Density, mean nearest-neighbour distance, formation energy and density of states near the Fermi level of crystals of space group P4/mmm

The table below covers 8 crystals of space group P4/mmm and gives the density, mean nearest-neighbour distance, formation energy and density of states near the Fermi level of each. PBE calculations in VASP supply every value.

\begin{tabular}{lrrrr}
\hline
crystal & density (g/cm³) & mean nearest-neighbour distance (Å) & formation energy (eV/atom) & DOS within 0.2 eV of the Fermi level (states/eV per atom) \\
\hline
Ba2HfCrO6 & 7.3 & 2.16 & -2.8061 & 0.386 \\
Sc2PBr3 & 3.9 & 2.67 & -1.3261 & 0.363 \\
La2ZnPt & 8.7 & 3.19 & -0.6879 & 0.930 \\
CaZnSn2 & 5.8 & 3.25 & -0.3062 & 0.477 \\
TiCo6W & 10.6 & 2.52 & -0.1795 & 0.953 \\
MnNi6Pt & 10.6 & 2.53 & -0.0765 & 1.461 \\
Li2PbPN & 5.7 & 2.27 & 0.0002 & 0.522 \\
CuRu3 & 11.4 & 2.66 & 0.2319 & 1.298 \\
\hline
\end{tabular}

The table's largest mean nearest-neighbour distance belongs to CaZnSn2 (3.25 Å), its smallest to Ba2HfCrO6 (2.16 Å). The density and the mean nearest-neighbour distance show no clear relation in this table. CaZnSn2 and Li2PbPN match closely in density (5.8 g/cm³ against 5.7 g/cm³) and still differ clearly in mean nearest-neighbour distance (3.25 Å against 2.27 Å).